# Crystals with the cubic perovskite structure and their calculated lattice parameter a and elastic constant C44

For this part of the work we calculated the lattice parameter a and elastic constant C44 of 13 crystals with the cubic perovskite structure, using MACE-MPA-0 as implemented in MACE 0.3.16, and the results are collected in the table below. Unlike the other columns, the mean atomic mass was not calculated but taken from the formula of each crystal.

| crystal | a (Å) | mean atomic mass (u) | C44 (GPa) |
|---|---|---|---|
| YBO3 | 3.501 | 29.54 | 249.3 |
| SrSiO3 | 3.692 | 32.74 | 224.6 |
| SrTiO3 | 3.943 | 36.70 | 110.5 |
| SrHfO3 | 4.140 | 62.82 | 83.7 |
| GdGaO3 | 3.856 | 54.99 | 83.3 |
| BaSnO3 | 4.184 | 60.81 | 81.5 |
| BaTaO3 | 4.134 | 73.26 | 57.4 |
| MgTiO3 | 3.847 | 24.03 | 56.7 |
| CsMnF3 | 4.408 | 48.97 | 37.5 |
| RbMnF3 | 4.331 | 39.48 | 31.3 |
| SrHfS3 | 4.965 | 72.46 | 29.3 |
| KMnF3 | 4.277 | 30.21 | 26.9 |
| NaMnF3 | 4.210 | 26.98 | 19.1 |

Among these crystals, YBO3 has the highest elastic constant C44, at 249.3 GPa, while NaMnF3 has the lowest, at 19.1 GPa. The table suggests that a larger lattice parameter a goes, more often than not, with a lower elastic constant C44.

Against this trend, SrHfO3 combines a larger lattice parameter a than MgTiO3 (4.140 Å versus 3.847 Å) with an elastic constant C44 that is higher (83.7 GPa versus 56.7 GPa). CsMnF3 and NaMnF3 form a further exception: CsMnF3 has the larger lattice parameter a of the two (4.408 Å against 4.210 Å), yet its elastic constant C44 of 37.5 GPa is higher than the 19.1 GPa of NaMnF3. Along NaMnF3 19.1 GPa, KMnF3 26.9 GPa, RbMnF3 31.3 GPa, CsMnF3 37.5 GPa, where only one element is replaced by the next one down its group, each step brings a rise in the elastic constant C44. Taking the mean elastic constant C44 separately, we obtain 118.4 GPa for the 8 crystals that contain oxygen and 28.8 GPa for all others.